This entry collects band gap on the k-point mesh, maximum atomic spin moment and formation energy of 8 crystals of space group P-1. We calculated everything with PBE+U, using VASP. Zero stands for any gap under 0.1 eV. Whether all of these crystals can be made is not something these calculations tell us, and some of them exist only on paper.

```
crystal     gap on the k-point mesh (eV)  max. spin moment of an atom (μB)  formation energy (eV/atom)
KCrGe3O8                            2.51                               2.9                      -2.141
NaFe2Ge3O9                          2.13                               4.3                      -1.956
Rb6CoGe2O8                          1.75                               2.7                      -1.912
RbK3VO4                             1.00                               1.0                      -2.010
Gd2B4O9                             5.27                               6.8                      -3.262
YFeNiO4                             2.58                               4.2                      -2.372
RbCr8O16                            0.00                               2.5                      -2.095
K3Mn2CoF9                           3.39                               4.7                      -2.894
```

There is a general tendency for a higher formation energy to come with a smaller band gap on the k-point mesh. Not every pair follows it. For NaFe2Ge3O9 the formation energy is -1.956 eV/atom and for RbCr8O16 it is -2.095 eV/atom, but the band gap on the k-point mesh of NaFe2Ge3O9 (2.13 eV) is larger than that of RbCr8O16 (0.00 eV). The formation energy runs from -3.262 eV/atom for Gd2B4O9 up to -1.912 eV/atom for Rb6CoGe2O8.